Calculations with HSE06 in VASP 6.6.1 were carried out for 12 films with (001) faces, and the resulting ionisation energy, band gap and electron affinity are collected in the table. Prior to these calculations, the geometries were relaxed using another method, PBE.

```
crystal	crystal structure	film	ionisation energy (eV)	band gap (eV)	electron affinity (eV)
ScN(001)	–	11 Å, Sc at the surface	4.1	1.0	3.0
MgZnCdO3(001)	–	9 Å, Cd at the surface	5.3	1.4	3.8
Ge(001)	diamond	11.5 Å, H-capped	5.0	1.5	3.5
PbS(001)	rock salt	9.0 Å	4.9	1.5	3.3
Si(001)	diamond	12.3 Å, H-capped	5.4	1.8	3.6
Ge2Sn3O10(001)	–	8 Å, Ge at the surface	8.7	2.0	6.7
SrO(001)	rock salt	10.4 Å	4.5	3.4	1.2
GeO2(001)	–	9 Å, O at the surface	9.3	3.6	5.7
CsGaS2(001)	C2/c	11.1 Å	5.9	3.7	2.3
GeSnO4(001)	P2/c	5.1 Å	9.8	4.3	5.5
HfO2(001)	I4_1/amd	5.3 Å	6.9	5.1	1.8
RbBH4(001)	F-43m	7.0 Å	7.5	6.7	0.8
```

Where a crystal has a higher ionisation energy than another, its band gap is in most cases larger as well. Exceptions exist, such as MgZnCdO3(001) compared with SrO(001). The ionisation energy of MgZnCdO3(001) (5.3 eV) is higher than that of SrO(001) (4.5 eV), but its band gap (1.4 eV) is smaller than 3.4 eV. The same is seen when Ge2Sn3O10(001) is compared with CsGaS2(001). Although the ionisation energy of Ge2Sn3O10(001) is higher (8.7 eV vs. 5.9 eV), the band gap of Ge2Sn3O10(001) is smaller, at 2.0 eV compared with 3.7 eV for CsGaS2(001). The smallest band gap is obtained for ScN(001) (1.0 eV) and the largest band gap for RbBH4(001) (6.7 eV).